**Crystals of space group P-3m1 compared by minimum direct gap, volume per atom and effective hole mass**

For 8 crystals of space group P-3m1, the minimum direct gap, volume per atom and effective hole mass were calculated with PBE in CP2K, and the results are collected below.

```
crystal   minimum direct gap (eV)  volume per atom (Å³)  hole mass (mₑ)
TlAu3O2                       1.2                 22.63             0.7
Sc2AlN3                       1.9                 10.48             0.4
Mg2GeO4                       3.1                 11.66             2.6
LaLu2YO6                      3.2                 15.71             1.2
KTlBr2                        3.2                 38.47             1.2
Ca2PbBr6                      3.4                 32.35             0.9
HfTiO4                        3.4                 27.18             1.4
YScAl2O6                      4.2                 11.30             1.2
```

For these crystals, there is no evident connection between the minimum direct gap and the volume per atom. The 5 crystals that contain oxygen have a mean volume per atom of 17.70 Å³, against 27.10 Å³ for the others.